# Results for crystals of space group P-3m1: elastic constant C11, elastic constant C13 and formation energy

This table collects the elastic constant C11, elastic constant C13 and formation energy of 9 crystals of space group P-3m1. The values come from PBEsol calculations carried out in SIESTA 5.4.2. The mean atomic mass is not a computed result. It follows from the chemical formula.

| crystal | C11 (GPa) | C13 (GPa) | formation energy (eV/atom) | mean atomic mass (u) |
|---|---|---|---|---|
| TiMoN2 | 569 | 187.72 | -1.400 | 43 |
| HfMoN2 | 504 | 191.59 | -1.256 | 76 |
| Zr2NbO6 | 391 | 222.16 | -3.300 | 41 |
| Ba2SrO3 | 140 | 55.05 | -2.838 | 68 |
| SrAg2S2 | 108 | 46.81 | -0.996 | 73 |
| Ba2TiSbS6 | 99 | 14.03 | -1.496 | 64 |
| SrAg2Se2 | 88 | 40.44 | -0.923 | 92 |
| AlIn2Sb3 | 80 | 55.41 | 0.000 | 104 |
| BaPb2As2 | 53 | 27.41 | -0.488 | 140 |

The elastic constant C11 and the elastic constant C13 broadly increase together across the table. Compare TiMoN2 and Zr2NbO6. The elastic constant C11 is higher for TiMoN2 (569 GPa) than for Zr2NbO6 (391 GPa), while the elastic constant C13 is lower for TiMoN2 (187.72 GPa) than for Zr2NbO6 (222.16 GPa). Of all entries, Zr2NbO6 has the highest elastic constant C13, at 222.16 GPa. Ba2TiSbS6 has the lowest, at 14.03 GPa.